This table covers 8 films with (11-20) faces that contain sulfur. The mean nearest-neighbour distance and surface energy shown for each were calculated with PET-OMat-S, with UPET as the code.

\begin{tabular}{lrrrr}
\hline
crystal & crystal structure & film & mean nearest-neighbour distance (Å) & surface energy (J/m²) \\
\hline
CdPb3S4(11-20) & R-3m & 6.2 Å & 2.6369 & 0.4 \\
TiS(11-20) & WC type & 8.1 Å & 2.4310 & 1.4 \\
MgZn3CdS5(11-20) & R3m & 7.8 Å & 2.3348 & 0.4 \\
ZnHgS2(11-20) & P3m1 & 4.0 Å & 2.3301 & 0.2 \\
Zn4SeS3(11-20) & P3m1 & 9.6 Å & 2.3273 & 0.3 \\
NiS(11-20) & R3m & 9.4 Å & 2.1792 & 0.5 \\
TiMoCS(11-20) & P-6m2 & 4.8 Å & 2.1480 & 1.7 \\
Be3CdSeS3(11-20) & R3m & 7.2 Å & 2.1472 & 0.1 \\
\hline
\end{tabular}

We see no clear link between the mean nearest-neighbour distance and the surface energy for these crystals.